We used VASP 6.6.1 with PBEsol to calculate the in-plane Young's modulus, mean nearest-neighbour distance and effective hole mass of 13 single layers. The table shows what came out.

```
crystal    in-plane Young's modulus (N/m)  mean nearest-neighbour distance (Å)  hole mass (mₑ)
WO2                                   244                                 2.04             0.8
GaN                                   113                                 1.84             1.2
AlN                                   113                                 1.80             1.5
ScGeSbTe4                              83                                 2.88             0.2
Hf3Se2S4                               77                                 2.55             0.2
HfSe2                                  70                                 2.65             0.2
PbS                                    55                                 2.66             0.2
GaInTeSe                               50                                 2.62             0.2
Tl2O                                   30                                 2.52             0.2
CdSnSe2                                28                                 2.63             0.7
BiTeI                                  26                                 3.10             0.7
PbCl2                                  16                                 2.89             1.8
Rb2O                                   15                                 2.73             3.1
```

- The highest in-plane Young's modulus we found belongs to WO2, at 244 N/m. The lowest belongs to Rb2O, at 15 N/m.
- Most of the time, the crystals whose in-plane Young's modulus is higher are the ones whose mean nearest-neighbour distance is smaller.
- This does not hold for ScGeSbTe4 and Tl2O, though: the in-plane Young's modulus of ScGeSbTe4 is higher (83 N/m compared with 30 N/m), yet its mean nearest-neighbour distance is larger than that of Tl2O (2.88 Å compared with 2.52 Å).